### Results for crystals of three elements: Young's modulus and elastic constant C11

We calculated the Young's modulus and elastic constant C11 of 16 crystals of three elements with MACE-MPA-0, using MACE, and collect the values below.

```
crystal	Young's modulus (GPa)	C11 (GPa)
Ca2LiGa (Heusler)	47.8	43.4
Eu3In4Pd4 (I-43m)	39.6	75.7
Mg2AuAs (Heusler)	26.0	84.0
NiAg2Sn (F-43m)	48.4	105.0
NiAuSn2 (P-31m)	78.2	117.4
Sc3TlN (Pm-3m)	186.4	175.7
Al7Co4Cu3 (P3m1)	136.3	179.9
Al4NiCu (P4/mmm)	132.1	196.8
PbSb2O6 (P-31m)	111.5	202.9
Al3NiPt4 (P3m1)	144.0	213.0
Al3NiCu (P3m1)	194.0	225.3
Ga8PN7 (Fm-3m)	190.3	227.0
HfNiGe (half-Heusler)	191.5	235.6
Mo2Si3C5 (P3m1)	233.5	303.8
Co3Cu2Ru (P3m1)	207.7	310.8
TiVC (P3m1)	191.4	341.9
```

The elastic constant C11 and the Young's modulus tend to move together. Where the elastic constant C11 is higher, the Young's modulus is mostly higher too. An exception appears between PbSb2O6 (elastic constant C11 202.9 GPa, Young's modulus 111.5 GPa) and Sc3TlN (elastic constant C11 175.7 GPa, Young's modulus 186.4 GPa). The elastic constant C11 is higher for PbSb2O6, but its Young's modulus is lower. At the top of the elastic constant C11 range stands TiVC with 341.9 GPa. At the bottom stands Ca2LiGa with 43.4 GPa.